**Calculated volume per atom and lattice parameter c for crystals of space group P4_2/n that contain carbon**

For 12 crystals of space group P4_2/n that contain carbon, we calculated the volume per atom and lattice parameter c with PBE, running VASP 6.6.1. Here is what came out.

```
crystal	volume per atom (Å³)	c (Å)
TmNi4C4	10.2	3.819
TmCr4C4	10.2	3.807
PrCr4C4	10.6	3.772
SmNi4C4	10.4	3.762
NdNi4C4	10.6	3.740
PrNi4C4	10.6	3.727
PrMn4C4	10.1	3.640
TmCo4C4	9.8	3.589
DyFe4C4	9.7	3.585
LuFe4C4	9.5	3.583
NdFe4C4	10.0	3.580
DyCo4C4	9.8	3.568
```

- Splitting the table, we find a mean volume per atom of 9.7 Å³ for the 3 crystals that contain iron and 10.3 Å³ for the others.
- As a rough rule here, the larger the volume per atom, the larger the lattice parameter c.
- NdNi4C4 and TmNi4C4 go against this. The volume per atom of NdNi4C4 is larger (10.6 Å³ versus 10.2 Å³), but its lattice parameter c, 3.740 Å, is smaller than the 3.819 Å of TmNi4C4.
- TmCr4C4 and PrNi4C4 break the tendency too, since PrNi4C4 reaches the larger volume per atom (10.6 Å³ against 10.2 Å³) but ends up with the smaller lattice parameter c (3.727 Å against 3.807 Å).